Calculated formation energy and volume per atom of crystals that contain carbon

Using PBE in VASP, we obtained the formation energy and volume per atom of 6 crystals that contain carbon. The table shows them.

\begin{tabular}{lrrr}
\hline
crystal & structure & formation energy (eV/atom) & volume per atom (Å³) \\
\hline
Ca3CdC4O12 & P-1 & -2.059 & 12.79 \\
PbCO3 & Pnma & -1.432 & 14.09 \\
Ta2NbVC4 & P4/mmm & -0.564 & 10.80 \\
Ta4WC5 & R-3m & -0.468 & 11.08 \\
Si6SnC7 & R3m & -0.033 & 11.28 \\
Cr4Fe2C & Fd-3m & 0.042 & 10.59 \\
\hline
\end{tabular}

The largest volume per atom in the table belongs to PbCO3 (14.09 Å³). The smallest volume per atom belongs to Cr4Fe2C (10.59 Å³). Formation energy and volume per atom mostly run in opposite directions. A higher formation energy usually comes with a smaller volume per atom. Si6SnC7 and Ta2NbVC4 go against this trend. The formation energy of Si6SnC7 is higher (-0.033 eV/atom against -0.564 eV/atom). Yet its volume per atom is larger: 11.28 Å³ against 10.80 Å³.